The table lists the change in volume per atom and distance to the site's neighbours of 7 point defects in crystals that contain boron, calculated with PET-OMAD-S in UPET.

```
crystal    crystal structure    defect  change in volume (%)  mean distance to neighbours (Å)
Ga3B4P7                I-4m2  6.67% Ge                 0.058                           2.2873
Pd3B                    Pnma   12.5% C                −0.030                           2.1267
B2SbAs                 P-4m2    25% Ge                −0.052                           2.0957
Ta3V3B4                 P2/m   12.5% N                −0.876                           2.1556
V5SiB2                I4/mcm     25% C                −1.404                           1.8968
LaAl2Ru2B             P4/mmm   12.5% C                −0.349                           2.0277
CaB6                   Pm-3m   8.33% C                −2.633                           1.6536
```

No crystal in the table exceeds the distance to the site's neighbours of Ga3B4P7 with 6.67% Ge (2.2873 Å), and none falls below that of CaB6 with 8.33% C (1.6536 Å). A larger change in volume per atom is, for most entries, accompanied by a larger distance to the site's neighbours. The trend does not hold for B2SbAs with 25% Ge and Ta3V3B4 with 12.5% N. Although the change in volume per atom of B2SbAs with 25% Ge, −0.052 %, is larger than that of Ta3V3B4 with 12.5% N, −0.876 %, the distance to the site's neighbours of B2SbAs with 25% Ge (2.0957 Å) is smaller than that of Ta3V3B4 with 12.5% N (2.1556 Å).